This page gives calculated lattice parameter a and density for 11 crystals with the diamond structure. The calculations were done in VASP at the PBEsol level.

```
crystal  a (Å)  density (g/cm³)
Pb        6.91              8.3
Hf        6.36              9.2
Mo        5.62              7.2
Ir        5.51             15.3
Tc        5.48              7.8
Si        5.44              2.3
P         5.38              2.6
Cu        5.24              5.9
Ni        5.00              6.2
O         4.34              2.6
B         4.03              2.2
```

On the whole, the lattice parameter a and the density go up together: a larger lattice parameter a tends to come with a higher density. The trend breaks for Si and Ni. Si has a lattice parameter a of 5.44 Å and Ni one of 5.00 Å, yet the density is 2.3 g/cm³ for Si and 6.2 g/cm³ for Ni, so lower for Si. The highest density in the table belongs to Ir (15.3 g/cm³), the lowest density to B (2.2 g/cm³).